Computed mean nearest-neighbour distance and work function of sheets that contain selenium

Given below: mean nearest-neighbour distance and work function of 16 sheets that contain selenium. All values were calculated with PBE, using SIESTA 5.4.2.

| crystal | mean nearest-neighbour distance (Å) | work function (eV) |
|---|---|---|
| ZrTiTe2Se2 | 2.6992 | 5.018 |
| Ta2NiSe5 | 2.5044 | 5.069 |
| NbPtSe2S2 | 2.5019 | 5.176 |
| TaNbTe2Se2 | 2.6995 | 5.205 |
| GeSn2Te2Se4 | 2.7606 | 5.280 |
| GeSnTe2Se2 | 2.7638 | 5.293 |
| HfTi2Se6 | 2.6127 | 5.330 |
| ZrTiSe4 | 2.6237 | 5.365 |
| VSnSe3S | 2.4981 | 5.447 |
| VAlSe4 | 2.5260 | 5.478 |
| Ta2Se3S | 2.5463 | 5.581 |
| Ta4Se5S3 | 2.5369 | 5.632 |
| NbSeS | 2.5376 | 5.725 |
| ZrSnSe3S | 2.6408 | 5.847 |
| Zr2HfSn3Se12 | 2.7237 | 5.943 |
| HfSnSe4 | 2.7167 | 5.955 |

Of all entries, GeSnTe2Se2 has the largest mean nearest-neighbour distance and VSnSe3S the smallest: 2.7638 Å and 2.4981 Å. No clear link between work function and mean nearest-neighbour distance is visible here.